**Calculated change in volume per atom and distance to the site's neighbours across gold-doped crystals that contain silicon**

For 9 gold-doped crystals that contain silicon, the table gives the change in volume per atom and distance to the site's neighbours that MACE yields at the MACE-MPA-0 level.

| crystal | crystal structure | defect | change in volume (%) | mean distance to neighbours (Å) |
|---|---|---|---|---|
| TiPtSi | half-Heusler | Au-doped, cell of 24 atoms | 0.44 | 2.599 |
| TiPtSi2 | Pm | Au-doped, cell of 32 atoms | 0.48 | 2.743 |
| Pt2Si3 | P6_3/mmc | Au-doped, cell of 40 atoms | 0.59 | 2.602 |
| TiPd2MoSi4 | P4/mmm | Au-doped, cell of 32 atoms | 0.80 | 2.854 |
| FeRu2Si | Heusler | Au-doped, cell of 32 atoms | 0.94 | 2.635 |
| BaPtSi | P2_13 | Au-doped, cell of 24 atoms | 0.96 | 2.526 |
| YRh2Si2 | I4/mmm | Au-doped, cell of 25 atoms | 1.00 | 2.531 |
| Ni5Pt3Si8 | Pm | Au-doped, cell of 32 atoms | 2.22 | 2.672 |
| Co3NiSi4 | R3 | Au-doped, cell of 32 atoms | 2.65 | 2.633 |

The table places Au-doped Co3NiSi4 at the top in change in volume per atom, with 2.65 %, and Au-doped TiPtSi at the bottom, with 0.44 %. We find no clear link between the change in volume per atom and the distance to the site's neighbours in this set.